Crystals of three elements: densities of states near the Fermi level

The rows hold 15 crystals of three elements. Their densities of states near the Fermi level are calculated values, obtained with vdW-DF-cx in SIESTA 5.4.2. The structures were relaxed beforehand with PBEsol. The mean atomic mass was not computed. It is read off the chemical formula.

```
crystal            DOS within 0.2 eV of the Fermi level (states/eV per atom)  mean atomic mass (u)
Mo2AlN (P6_3/mmc)                                                       0.78                    58
VMo2N (P6_3/mmc)                                                        0.77                    64
Ba3NaN (P6_3/mmc)                                                       0.70                    90
NbFeB (P-62m)                                                           0.69                    53
LuGa2Pt (P4/mmm)                                                        0.48                   127
Nb4CrN5 (I4/mmm)                                                        0.45                    49
BaPd2Bi2 (P4/mmm)                                                       0.45                   154
Ta2NbGe6 (C222)                                                         0.38                    99
GaSbP2 (P3m1)                                                           0.37                    63
HfTi2N3 (P-3m1)                                                         0.34                    53
ZrHfN2 (I4_1/amd)                                                       0.29                    74
Pd2SiGe (P2_1)                                                          0.29                    78
GaPd2Sb (Pmn2_1)                                                        0.29                   101
BaSrSi4 (I-4m2)                                                         0.29                    56
InPt5P (P4/mmm)                                                         0.18                   160
```

The density of states near the Fermi level of Mo2AlN is the highest here, at 0.78 states/eV per atom. That of InPt5P is the lowest, at 0.18 states/eV per atom. No clear link between mean atomic mass and density of states near the Fermi level appears here.

In mean atomic mass, VMo2N and GaSbP2 are close, at 64 u and 63 u. In density of states near the Fermi level they are far apart, at 0.77 states/eV per atom and 0.37 states/eV per atom. The mean density of states near the Fermi level is 0.56 states/eV per atom for the 6 crystals that contain nitrogen, and 0.38 states/eV per atom for the rest.